Table of band gaps for crystals of three elements

We calculated band gaps for 9 crystals of three elements. The method was MS-B86bl. The program was VASP. The results are listed below. Geometries were taken from an HSE06 relaxation done beforehand. The mean atomic mass is derived from the formula, not from the calculations.

| crystal | structure | mean atomic mass (u) | band gap (eV) |
|---|---|---|---|
| ZnSiN2 | Pna2_1 | 30.4 | 3.5 |
| ZnGeO3 | Pnma | 37.2 | 2.3 |
| Al2AsP | P2_1/m | 40.0 | 0.7 |
| Sr2TiO4 | I4/mmm | 41.0 | 2.4 |
| BiFeO3 | R3c | 62.6 | 1.6 |
| Ba2SO | Pnnm | 80.7 | 2.6 |
| Cd2SeS | I-42d | 84.0 | 1.1 |
| Sn2Pb3Se5 | R-3m | 125.4 | 0.0 |
| HgZnTe2 | I-42d | 130.3 | 0.2 |

A larger band gap tends to go with a lower mean atomic mass. Compare Ba2SO with Al2AsP. The band gap of Ba2SO, 2.6 eV, is larger than the 0.7 eV of Al2AsP. The mean atomic mass of Ba2SO, 80.7 u, is higher than the 40.0 u of Al2AsP. This goes against the tendency.